# Results for crystals with the spinel structure: maximum zone-centre phonon frequency without LO shift, lattice parameter a and shear modulus

For 13 crystals with the spinel structure, the maximum zone-centre phonon frequency without LO shift, lattice parameter a and shear modulus were calculated with UPET 0.3.1 at the PET-OMat-S level. The results are given in the table.

\begin{tabular}{lrrr}
\hline
crystal & max. phonon at Γ, no LO shift (cm⁻¹) & a (Å) & shear modulus (GPa) \\
\hline
LiCo2O4 & 610.58 & 8.04 & 56.27 \\
AlCd2O4 & 619.88 & 8.97 & 31.47 \\
ZrFe2O4 & 711.41 & 8.89 & 36.47 \\
Al2CdS4 & 408.13 & 10.37 & 29.22 \\
ZnCr2Te4 & 244.16 & 11.44 & 21.84 \\
Rb2WO4 & 868.08 & 10.54 & 17.56 \\
Ga2FeO4 & 668.31 & 8.53 & 64.35 \\
Al2NiO4 & 741.38 & 8.17 & 75.71 \\
K2WO4 & 869.17 & 10.15 & 16.74 \\
Cr2CdS4 & 370.68 & 10.32 & 24.12 \\
ZnFe2Se4 & 265.81 & 10.24 & 28.78 \\
Co2NiTe4 & 233.57 & 10.59 & 31.08 \\
MnGa2O4 & 661.65 & 8.59 & 48.06 \\
\hline
\end{tabular}

The extremes of the shear modulus are given by Al2NiO4 with 75.71 GPa at the upper end and by K2WO4 with 16.74 GPa at the lower end. A tendency is observed for the lattice parameter a to be smaller where the shear modulus is higher. A departure from this tendency is seen for Co2NiTe4 and K2WO4. Although the shear modulus of Co2NiTe4 (31.08 GPa) is higher than that of K2WO4 (16.74 GPa), its lattice parameter a is larger, at 10.59 Å against 10.15 Å. A mean shear modulus of 43.33 GPa is obtained for the 8 crystals that contain oxygen, compared with 27.01 GPa for the rest.